## Results: Debye temperature and shear modulus for crystals of space group Pmmn

I ran PBEsol calculations in VASP for 12 crystals of space group Pmmn and collected their Debye temperature and shear modulus in the table below. Mean atomic mass is taken from the formula and is not an output of the runs.

| crystal | mean atomic mass (u) | elastic Debye temperature (K) | shear modulus (GPa) |
|---|---|---|---|
| MgPbS2 | 73.9 | 285.7 | 33 |
| Na4SeS | 33.8 | 307.4 | 17 |
| AlAg | 67.4 | 324.1 | 42 |
| Ru3Sb | 106.2 | 347.6 | 77 |
| PdSi | 67.3 | 360.1 | 54 |
| AlCu | 45.3 | 419.9 | 50 |
| PtRu5 | 116.7 | 490.8 | 178 |
| AlNi | 42.8 | 499.6 | 70 |
| MgCdO2 | 42.2 | 503.6 | 72 |
| ScInN2 | 46.9 | 604.7 | 114 |
| Zr2CN | 52.1 | 724.3 | 182 |
| ScAlN2 | 25.0 | 957.4 | 164 |

As a rule in this table, a higher Debye temperature goes together with a higher shear modulus. One pair that does not fit is AlCu (Debye temperature 419.9 K, shear modulus 50 GPa) and Ru3Sb (Debye temperature 347.6 K, shear modulus 77 GPa). The Debye temperature of AlCu is higher, and still its shear modulus is lower. PtRu5 and AlNi have nearly the same Debye temperature (490.8 K and 499.6 K) but clearly different shear moduli: 178 GPa and 70 GPa. Averaged over the 3 crystals that contain nitrogen, the Debye temperature is 762.1 K. For the rest it is 393.2 K. The Debye temperature ranges from 285.7 K for MgPbS2 to 957.4 K for ScAlN2.